For 12 crystals that contain tellurium I ran Stillinger-Weber calculations in LAMMPS. The table gives the resulting longitudinal speed of sound, density and transverse speed of sound.

```
crystal,structure,longitudinal speed of sound (km/s),density (g/cm³),transverse speed of sound (km/s)
Zn5TeSeS3,R3m,5.6,4.661,2.789
Zn2TeSe,Pmc2_1,4.6,5.466,2.410
Cd3TeS2,I-4m2,4.2,5.303,2.388
Zn4Te3S,Cc,4.6,5.377,2.294
ZnCd4Te3Se2,R3m,3.8,5.792,2.044
Cd4HgTe4Se,Imm2,3.3,6.303,1.767
Cd3Hg3Te3SeS2,Cm,3.4,6.824,1.730
ZnCd2HgTe4,Pm,3.3,6.410,1.709
Zn2HgTe3,P6_3mc,3.3,6.579,1.661
Zn3CdHg4Te8,Cm,3.2,7.002,1.578
ZnHg3Te2Se2,Pm,3.1,7.657,1.492
Hg8Te7Se,Pmm2,2.8,8.113,1.351
```

- Crystals with a higher transverse speed of sound mostly have a higher longitudinal speed of sound too.
- One exception: Cd3TeS2 has a higher transverse speed of sound than Zn4Te3S, 2.388 km/s against 2.294 km/s, but its longitudinal speed of sound is lower, 4.2 km/s against 4.6 km/s.
- The longitudinal speed of sound ranges from 2.8 km/s for Hg8Te7Se to 5.6 km/s for Zn5TeSeS3.